### Calculated formation energy, density and density of states near the Fermi level for crystals of space group P4mm

The formation energy, density and density of states near the Fermi level of 8 crystals of space group P4mm were computed at the optB86b-vdW level with VASP 6.6.1. The table below collects the results. Unlike the other columns, the mean atomic mass was obtained from the formula alone.

| crystal | formation energy (eV/atom) | mean atomic mass (u) | density (g/cm³) | DOS within 0.2 eV of the Fermi level (states/eV per atom) |
|---|---|---|---|---|
| Cd4TeSeS2 | -0.4624 | 90 | 6.27 | 0.12 |
| AlCu2Ag | -0.0663 | 65 | 7.87 | 0.27 |
| Mn3GaCo3Si | -0.1709 | 55 | 8.12 | 0.85 |
| CrFeNiCu | 0.1324 | 58 | 8.57 | 1.03 |
| Mn3GaCo3Sn | 0.0257 | 66 | 8.76 | 1.06 |
| NiCu2Ag | 0.1047 | 73 | 9.56 | 0.54 |
| Mn3GaCo3Pb | 0.1943 | 77 | 9.65 | 1.09 |
| AlCoCuW | 0.0344 | 83 | 10.86 | 0.59 |

Crystals with a higher density mostly had a higher formation energy as well. One exception was AlCoCuW: its density was higher than that of CrFeNiCu (10.86 g/cm³ against 8.57 g/cm³), yet its formation energy was lower (0.0344 eV/atom against 0.1324 eV/atom). AlCoCuW had the highest density in the table (10.86 g/cm³), and Cd4TeSeS2 had the lowest density (6.27 g/cm³). Of the entries, 4 contain cobalt. Their mean density was 9.35 g/cm³, compared with 8.07 g/cm³ for the others.